The following table gives calculated values for the shear modulus, density and transverse speed of sound of 14 crystals of space group P6_3mc. The calculations were carried out in the unnamed plane-wave code with PBEsol.

| crystal | shear modulus (GPa) | density (g/cm³) | transverse speed of sound (km/s) |
|---|---|---|---|
| ZrTiO4 | 15 | 2.066 | 2.66 |
| KGeSb | 17 | 4.115 | 2.03 |
| Ga2InP3 | 43 | 4.405 | 3.12 |
| YAlCO | 103 | 4.524 | 4.78 |
| CaInAsO | 30 | 4.887 | 2.48 |
| AlGaInAs3 | 34 | 4.931 | 2.61 |
| YGaCO | 94 | 5.758 | 4.05 |
| GeC | 152 | 5.914 | 5.07 |
| GeSn2C | 32 | 6.136 | 2.27 |
| YInCO | 71 | 6.255 | 3.37 |
| ZrNiGe | 91 | 7.939 | 3.38 |
| ZrTaAlC | 118 | 8.403 | 3.74 |
| LaAuSi | 43 | 8.911 | 2.20 |
| WMo3N4 | 228 | 11.118 | 4.53 |

Among these crystals, the shear modulus is highest for WMo3N4 and lowest for ZrTiO4, with values of 228 GPa and 15 GPa respectively. When we compare shear modulus and transverse speed of sound, we find that the two tend to rise together: a higher shear modulus mostly goes with a higher transverse speed of sound. The tendency does not hold for every pair. Compare LaAuSi and ZrTiO4: LaAuSi has the higher shear modulus (43 GPa against 15 GPa), while its transverse speed of sound is lower (2.20 km/s against 2.66 km/s).